Summary of density, volume per atom and formation energy for crystals that contain zirconium

Calculations with PBEsol, carried out in VASP, provide the density, volume per atom and formation energy of the 16 crystals that contain zirconium listed below.

```
crystal        structure  density (g/cm³)  volume per atom (Å³)  formation energy (eV/atom)
Zr5Nb               Pmm2            7.092                 21.42                      0.0618
ZrNbSnPbO6          Imm2            7.253                 13.87                     -2.2877
ZrHfTi2Si4Ge4         P2            6.756                 15.74                     -0.5719
ZrAs            wurtzite            5.311                 25.97                     -0.3355
ZrHfGeSnO8          Pmmm            6.922                 11.78                     -2.6090
Zr3Ti2N5            Immm            6.716                 10.86                     -1.9130
SrZrO3              R-3c            5.466                 13.78                     -3.4085
ZrSi3Ge3C           Pmm2            4.348                 19.35                      0.0829
LiScZr2O6          I-42m            4.446                 12.34                     -3.0970
ZrHf7Si8            Pmmm            9.528                 17.05                     -0.5507
Zr2TiNb2N5          R-3m            7.503                 10.76                     -1.6550
CaZrIr4            F-43m           14.712                 16.93                     -0.5545
ZrWSi4              F222            7.297                 14.69                     -0.4824
ZrHfNi2Si4            Pm            7.445                 13.92                     -0.6970
Zr2HfTiS6O2           C2            4.121                 21.26                     -1.6994
Zr2HfSiO8            I-4            6.781                 10.55                     -3.4018
```

A tendency is apparent: where the volume per atom is larger, the formation energy is usually higher as well. The tendency is not followed by Zr2HfTiS6O2 and ZrWSi4. Here Zr2HfTiS6O2 has the larger volume per atom, 21.26 Å³ compared with 14.69 Å³, while its formation energy of -1.6994 eV/atom is lower than the value of -0.4824 eV/atom for ZrWSi4. The comparison of SrZrO3 with Zr2TiNb2N5 also runs counter to the tendency, since SrZrO3 has a larger volume per atom than Zr2TiNb2N5, 13.78 Å³ against 10.76 Å³, but its formation energy of -3.4085 eV/atom is lower than the -1.6550 eV/atom found for Zr2TiNb2N5. The largest volume per atom in the table belongs to ZrAs (25.97 Å³). The smallest belongs to Zr2HfSiO8 (10.55 Å³).